For 10 crystals that contain cadmium, the band gap, density and volume per atom were determined by calculation. The method was r2SCAN and the code was VASP. The mean atomic mass listed in the table is obtained from the composition alone and not from the calculations.

| crystal | band gap (eV) | density (g/cm³) | volume per atom (Å³) | mean atomic mass (u) |
|---|---|---|---|---|
| MgZn3CdO5 (R3m) | 0.834 | 5.4 | 12.66 | 41.3 |
| In2CdO4 (spinel) | 1.536 | 6.9 | 14.01 | 58.0 |
| MgCdGe2O4 (Pm) | 1.380 | 5.1 | 14.21 | 43.2 |
| Mg2ZnCdSe4 (C2/m) | 0.993 | 5.4 | 20.72 | 67.8 |
| Al3GaCd2S8 (C2) | 3.124 | 3.3 | 22.71 | 45.1 |
| ZrCdCu2Se4 (I-42m) | 1.044 | 5.5 | 24.56 | 80.8 |
| CdCuAgSnSe4 (I-4) | 0.000 | 5.7 | 26.23 | 89.8 |
| Cd2GeSnAs4 (I-42m) | 0.000 | 5.5 | 26.85 | 89.5 |
| CdHg3Se4 (P-43m) | 0.000 | 7.2 | 29.50 | 128.8 |
| Cd6Te5Se (Cm) | 1.015 | 5.6 | 34.17 | 116.0 |

A larger volume per atom is, for the most part, accompanied by a higher mean atomic mass. Comparing MgCdGe2O4 with In2CdO4 illustrates a departure from the trend. With a volume per atom of 14.21 Å³ against 14.01 Å³, MgCdGe2O4 might be expected to follow the pattern, yet its mean atomic mass of 43.2 u is lower than the 58.0 u found for In2CdO4. A mean volume per atom of 13.63 Å³ is obtained for the 3 crystals that contain oxygen, as opposed to 26.39 Å³ for the rest of the set. Across the table, the volume per atom spans from 12.66 Å³ in MgZn3CdO5 up to 34.17 Å³ in Cd6Te5Se.